# Values of band gap and maximum atomic spin moment for crystals of space group R3

Here 7 crystals of space group R3 are listed with band gap and maximum atomic spin moment. These values were calculated in the unnamed plane-wave code with rVV10.

| crystal | band gap (eV) | max. spin moment of an atom (μB) |
|---|---|---|
| TiCrI6 | 0.000 | 3.058 |
| Mn2SbPSe6 | 0.000 | 3.758 |
| TiFeCl6 | 0.195 | 3.495 |
| MnCl3 | 0.293 | 4.110 |
| Cr2SiGeTe6 | 0.361 | 2.997 |
| Cr2SiGeS6 | 0.631 | 2.689 |
| Cr2SiGeSe6 | 0.708 | 2.841 |

- Along Cr2SiGeS6 0.631 eV, Cr2SiGeSe6 0.708 eV, Cr2SiGeTe6 0.361 eV, one element moves down its group. The band gap goes up at some steps and down at others.
- Crystals with a larger maximum atomic spin moment mostly have a smaller band gap. The rule has exceptions.
- One exception is MnCl3. Its maximum atomic spin moment of 4.110 μB exceeds the 3.058 μB of TiCrI6. Its band gap, 0.293 eV, is nevertheless larger than the 0.000 eV of TiCrI6.
- Averaged over the 3 crystals that contain germanium, the band gap is 0.567 eV. Averaged over the others, it is 0.122 eV.

These results say nothing about whether each crystal can be synthesized. Some of the crystals exist only on paper.